# Computed maximum gap near the Fermi level, defect formation energy and maximum atomic spin moment for point defects in crystals that contain cadmium

The table covers 9 point defects in crystals that contain cadmium. Their maximum gap near the Fermi level, defect formation energy and maximum atomic spin moment were obtained from calculations with PBE in Quantum ESPRESSO.

| crystal | crystal structure | defect | max. gap near the Fermi level (eV) | defect formation energy (eV) | max. spin moment of an atom (μB) |
|---|---|---|---|---|---|
| MgCd2O3 | P-3m1 | Cd vacancy, cell of 23 atoms | 0.725 | 3.859 | 0.27 |
| ZrHfCd2O6 | R3 | Cd vacancy (site 1 of 2), cell of 29 atoms | 2.258 | 4.375 | 0.41 |
| GaInCdO4 | Imma | Cd vacancy, cell of 27 atoms | 0.714 | 5.135 | 0.46 |
| ZnIn4CdO8 | F-43m | Zn-on-In antisite, cell of 28 atoms | 0.729 | 2.317 | 0.14 |
| Cd2HgCl6 | – | Cd vacancy, sheet, cell of 26 atoms | 2.722 | 5.047 | 0.25 |
| CsCdF3 | cubic perovskite | Cd vacancy, cell of 39 atoms | 3.567 | 6.607 | 0.12 |
| MgZn2Cd3S6 | Cm | S-on-Cd antisite (site 3 of 3), cell of 24 atoms | 0.334 | 3.659 | 0.48 |
| ZnCdO2 | P3m1 | Cd vacancy, cell of 35 atoms | 0.218 | 4.507 | 0.29 |
| In2CdS4 | spinel | Cd vacancy, cell of 27 atoms | 1.064 | 3.722 | 0.24 |

Across the table, the maximum gap near the Fermi level largely falls as the maximum atomic spin moment rises. The trend does not hold for the Cd vacancy in ZrHfCd2O6 compared with the Cd vacancy in MgCd2O3. With a maximum atomic spin moment of 0.41 μB against 0.27 μB, the Cd vacancy in ZrHfCd2O6 still has the larger maximum gap near the Fermi level, 2.258 eV against 0.725 eV. In the table, the Cd vacancy in CsCdF3 has the smallest maximum atomic spin moment, 0.12 μB, and the S-on-Cd antisite in MgZn2Cd3S6 the largest, 0.48 μB.

Neutral defects only. The reference for exchanged atoms is the pure elements.